**Hydrogen interstitials: density of states near the Fermi level and maximum shift of a host atom**

This table contains density of states near the Fermi level and maximum shift of a host atom of 7 hydrogen interstitials. The values come from r2SCAN+rVV10 calculations run in the unnamed plane-wave code.

| crystal | crystal structure | defect | DOS within 0.4 eV of the Fermi level (states/eV per atom) | max. shift of a host atom (Å) |
|---|---|---|---|---|
| TaNbCo6 | P-6m2 | H interstitial, cell of 25 atoms | 0.81 | 0.03 |
| TiCo6Mo | P-6m2 | H interstitial, cell of 25 atoms | 0.83 | 0.12 |
| PdF5 | C2/c | H interstitial, cell of 37 atoms | 0.73 | 0.35 |
| TiNbAl6 | C2/m | H interstitial, cell of 25 atoms | 0.24 | 0.07 |
| HfTi4N5 | R-3m | H interstitial, cell of 41 atoms | 0.37 | 0.15 |
| NaFeAs | P4/nmm | H interstitial, cell of 25 atoms | 0.47 | 0.18 |
| TaS2 | R3m | H interstitial, cell of 25 atoms | 0.41 | 0.04 |

Of all entries, the H interstitial in PdF5 shows the largest maximum shift of a host atom (0.35 Å) and the H interstitial in TaNbCo6 the smallest (0.03 Å). Sorting the entries by maximum shift of a host atom does not produce any clear trend in density of states near the Fermi level.